## Computed density, formation energy and volume per atom across crystals of space group P4/mmm

For 13 crystals of space group P4/mmm, density, formation energy and volume per atom were computed with SIESTA 5.4.2 at the PBE level and are collected below.

| crystal | density (g/cm³) | formation energy (eV/atom) | volume per atom (Å³) |
|---|---|---|---|
| Ba2ZrTiO6 | 5.979 | −3.3220 | 14.16 |
| Ba2ScTaO6 | 6.908 | −3.2788 | 14.34 |
| KScNb2O6 | 4.728 | −2.6219 | 12.85 |
| ScAlN2 | 4.060 | −1.6088 | 10.22 |
| Cs2SnPbI6 | 4.384 | −1.2648 | 51.25 |
| ZnCdO2 | 7.213 | −1.1789 | 12.07 |
| WSO6 | 5.086 | −0.8405 | 12.73 |
| BaSrSb6 | 6.479 | −0.4816 | 30.61 |
| Al3Pt | 7.292 | −0.4672 | 15.71 |
| NbIrRu2 | 13.573 | −0.3461 | 14.90 |
| MgCdAg2 | 7.710 | −0.1812 | 18.98 |
| Cu2AgPt | 12.526 | −0.0695 | 14.25 |
| Co9Ni2Pt | 10.249 | −0.0103 | 11.38 |

Across the set, formation energy spans −3.3220 eV/atom (Ba2ZrTiO6) to −0.0103 eV/atom (Co9Ni2Pt). The data show a tendency for density to be higher where formation energy is higher.

Compared with Ba2ZrTiO6, ScAlN2 has a higher formation energy (−1.6088 eV/atom versus −3.3220 eV/atom) and yet a lower density (4.060 g/cm³ versus 5.979 g/cm³). On average, formation energy is −2.2484 eV/atom for the 5 crystals that contain oxygen and −0.5537 eV/atom for the rest.